Computed values of the maximum shift of a host atom and defect formation energy are given for 7 point defects in crystals that contain antimony. We used MACE-MPA-0 within MACE 0.3.16.

| crystal | crystal structure | defect | max. shift of a host atom (Å) | defect formation energy (eV) |
|---|---|---|---|---|
| Al4GaSb5 | Cm | Sb interstitial, cell of 31 atoms | 2.188 | 3.059 |
| AlSb | zinc blende | Sb vacancy, cell of 31 atoms | 0.657 | 2.894 |
| GaSb3Te2Se4 | – | Sb vacancy (site 1 of 3), sheet, cell of 19 atoms | 0.307 | 1.480 |
| Al7Sb3As4 | R3m | As-on-Sb antisite (site 3 of 3), cell of 42 atoms | 0.163 | −0.730 |
| KHgSb | P6_3/mmc | Hg vacancy, cell of 23 atoms | 0.159 | 0.442 |
| AlBSb2 | R3m | Cu interstitial, cell of 29 atoms | 0.149 | 0.678 |
| Ga6SbAs3P2 | P3m1 | As-on-P antisite (site 1 of 2), cell of 36 atoms | 0.074 | 0.034 |

In most cases, the crystals with a larger maximum shift of a host atom also have a higher defect formation energy. The As-on-Sb antisite in Al7Sb3As4 and the Cu interstitial in AlBSb2 run against this trend. The As-on-Sb antisite in Al7Sb3As4 has the larger maximum shift of a host atom (0.163 Å against 0.149 Å). Yet its defect formation energy is lower (−0.730 eV against 0.678 eV). At 2.188 Å, the Sb interstitial in Al4GaSb5 shows the largest maximum shift of a host atom of the set. The As-on-P antisite in Ga6SbAs3P2 shows the smallest, with 0.074 Å. All defects are neutral, and their energies are given for exchange of atoms with the pure elements.